Calculated formation energy and density of crystals that contain gallium

Listed here are formation energy and density for 8 crystals that contain gallium. They were obtained from calculations with SIESTA at the optB88-vdW level.

```
crystal,structure,formation energy (eV/atom),density (g/cm³)
Sr2NbGaO6,Fm-3m,-3.05,5.7
GaIn3O6,R3,-1.90,6.8
AlGa2N3,P6_3mc,-1.09,5.0
GaAlP2,P-4m2,-0.59,3.1
Ga4PN3,P-43m,-0.44,5.2
GaInTeSe,R3m,-0.41,5.2
GaInAsP,Ima2,-0.28,4.7
GaTlTeSe,R3m,-0.24,6.3
```

- Sorting the crystals by density gives no systematic ordering of the formation energy.
- Splitting the table by whether the crystals contain phosphorus gives mean densities of 4.3 g/cm³ for those 3 crystals and 5.8 g/cm³ for the others.
- The density ranges from 3.1 g/cm³ for GaAlP2 to 6.8 g/cm³ for GaIn3O6.